Crystals of two elements and their calculated minimum direct gaps

Calculations with VASP 6.6.1 at the LDA level supply the minimum direct gaps of the 8 crystals of two elements assembled in the table. The crystal structures used here had previously been relaxed with rVV10. The mean atomic mass requires no calculation, since it is fixed by the formula of each crystal.

```
crystal          mean atomic mass (u)  minimum direct gap (eV)
SnO (Pnma)                         67                     2.06
SnO (Pmn2_1)                       67                     1.99
SnO (wurtzite)                     67                     1.46
WSe2 (P6_3/mmc)                   114                     1.40
MoSe2 (R3m)                        85                     1.37
SnS (Pnma)                         75                     0.99
SnSe (Pnma)                        99                     0.80
Sb2Se3 (Pnma)                      96                     0.71
```

The minimum direct gap spans the range from 0.71 eV for Sb2Se3 to 2.06 eV for SnO (Pnma). On the whole, the mean atomic mass and the minimum direct gap move in opposite directions: where the mean atomic mass is higher, the minimum direct gap is usually smaller.

One pair that goes against it is WSe2 and SnS. Although WSe2 has the higher mean atomic mass, 114 u compared with 75 u, its minimum direct gap of 1.40 eV is larger than the 0.99 eV of SnS. In the sequence SnO (Pnma) 2.06 eV, SnS 0.99 eV, SnSe 0.80 eV, which differs only in one element taken from successive rows of a group, the minimum direct gap decreases monotonically.